This table gives calculated values of the work function, density of states near the Fermi level and surface energy for 17 films that contain tantalum. The calculations used PBEsol and were carried out in Quantum ESPRESSO.

\begin{tabular}{lrrrrr}
\hline
crystal & crystal structure & film & work function (eV) & DOS within 0.2 eV of the Fermi level (states/eV per atom) & surface energy (J/m²) \\
\hline
Ta2Be(101) & I4/mcm & 5.7 Å & 4.216 & 1.14 & 3.13 \\
Ta2NbC3(001) & I4/mmm & 6.7 Å & 3.673 & 0.38 & 1.78 \\
TaRu3(111) & Cu3Au type & 6.7 Å & 4.862 & 1.19 & 2.72 \\
Ta2Co9Mo(0001) & R-3m & 18.4 Å & 5.049 & 1.15 & 3.16 \\
TaSi2(0001) & P6\_222 & 4.4 Å & 4.416 & 0.61 & 2.43 \\
TaMoCN(11-20) & P3m1 & 7.3 Å & 3.916 & 0.40 & 3.01 \\
HfTa3(010) & Cmmm & 9.5 Å & 4.513 & 1.54 & 2.25 \\
TaNb(100) & Cmmm & 9.8 Å & 3.723 & 0.90 & 2.67 \\
TiTa2W2C5(110) & I4/mmm & 8.8 Å & 3.907 & 0.45 & 1.63 \\
Ta2C(10-10) & CdI2 type & 13.4 Å & 3.720 & 0.64 & 3.97 \\
ScTaGe4(110) & F222 & 8.8 Å & 4.197 & 0.57 & 1.59 \\
Ta2W(010) & Fmmm & 11.5 Å & 4.903 & 0.99 & 2.88 \\
ZrTaN(100) & P4/nmm & 4.6 Å & 4.074 & 0.87 & 2.31 \\
Ta2N(10-10) & P-31m & 18.2 Å & 4.133 & 0.51 & 3.18 \\
TaNb2N3(11-20) & P-6m2 & 7.3 Å & 4.241 & 0.55 & 3.29 \\
TaAlRu2(110) & P4/mmm & 4.4 Å & 4.735 & 0.94 & 2.64 \\
Ta2NbRu3(110) & P4/mmm & 6.4 Å & 4.623 & 0.75 & 2.59 \\
\hline
\end{tabular}

The density of states near the Fermi level and the work function vary largely in the same direction: a higher density of states near the Fermi level usually coincides with a larger work function. TaNb(100) and TaNb2N3(11-20) do not follow the tendency. The density of states near the Fermi level is 0.90 states/eV per atom for TaNb(100) and 0.55 states/eV per atom for TaNb2N3(11-20), so higher for TaNb(100), while the work function of TaNb(100) (3.723 eV) is smaller than that of TaNb2N3(11-20) (4.241 eV). Taken as a group, the 4 crystals that contain carbon reach a mean density of states near the Fermi level of 0.47 states/eV per atom. The mean for the rest of the table is 0.90 states/eV per atom.